The minimum direct gaps of crystals of four elements

The following table gathers calculated minimum direct gaps for 16 crystals of four elements. The calculations were performed in FLEUR at the PW91 level. Structural relaxation had been carried out in advance with PBE. The mean atomic mass is not a result of the calculations but follows directly from the chemical formula.

```
crystal	structure	mean atomic mass (u)	minimum direct gap (eV)
NbMnAlCo	F-43m	58.44	0.2
K2TaNbO6	P4/mmm	44.80	1.8
SrLi4S2Br2	P4/mmm	37.70	2.7
LaYGa2O6	R32	46.33	3.5
BaSrCl2F2	Imma	55.64	5.7
YSc6GaN8	C2/m	33.78	0.3
TaMnAlCo	F-43m	80.45	0.2
Cs2CuAsBr6	Fm-3m	88.37	1.1
YScAlN3	P3m1	33.81	1.5
ScBiSO2	I4mm	63.60	2.2
Cs2AgSbCl6	Fm-3m	70.81	2.3
Li2TaNbO6	P4/m	38.37	2.4
La2YScO6	P3m1	50.77	3.4
Ba2SrZr3O9	P-3m1	52.00	3.4
LaYAl2O6	R32	37.78	4.6
La2YTaO7	Cmmm	59.97	3.4
```

If one separates the 3 crystals that contain strontium from the others, the mean minimum direct gap is 3.9 eV in the first group and 2.1 eV in the second. No evident connection between the minimum direct gap and the mean atomic mass emerges from these values.